# Worked example: density and volume per atom of crystals that contain tin

Here are 9 crystals that contain tin together with their density and volume per atom. These values are calculated, not measured: the method is PET-OMat-S, and the program is UPET 0.3.1. The mean atomic mass needs no calculation of the electronic structure. The formula is enough to give it.

\begin{tabular}{lrrr}
\hline
crystal & density (g/cm³) & volume per atom (Å³) & mean atomic mass (u) \\
\hline
Si4GeSnO12 (C2) & 3.2 & 14.225 & 27.5 \\
Si5SnC6 (C2) & 4.0 & 11.323 & 27.6 \\
Si14GeSn (P-42m) & 2.8 & 21.386 & 36.5 \\
BaTi2SnO6 (P4/mmm) & 5.8 & 12.726 & 44.8 \\
Rb2SnF6 (P-3) & 4.1 & 18.257 & 44.8 \\
GeSnC2 (P3m1) & 6.0 & 14.799 & 53.8 \\
SiSn (NiAs type) & 5.2 & 23.340 & 73.4 \\
Cu2PdSn (P-6m2) & 8.5 & 17.223 & 88.1 \\
Sn3Se2S (I4/mmm) & 5.6 & 26.866 & 91.0 \\
\hline
\end{tabular}

The highest density in the table belongs to Cu2PdSn (8.5 g/cm³). The lowest belongs to Si14GeSn (2.8 g/cm³). As a rule, mean atomic mass and density move together in this table. A higher mean atomic mass tends to come with a higher density, though not in every case.

Compare SiSn and BaTi2SnO6. SiSn has the higher mean atomic mass, 73.4 u against 44.8 u. But its density, 5.2 g/cm³, is lower than the 5.8 g/cm³ of BaTi2SnO6. SiSn has heavier atoms than BaTi2SnO6, yet it is less dense. Each atom simply takes up more room, 23.340 Å³ compared with 12.726 Å³. Splitting the table helps here. The 4 crystals that contain silicon average 3.8 g/cm³ in density, while the rest average 6.0 g/cm³.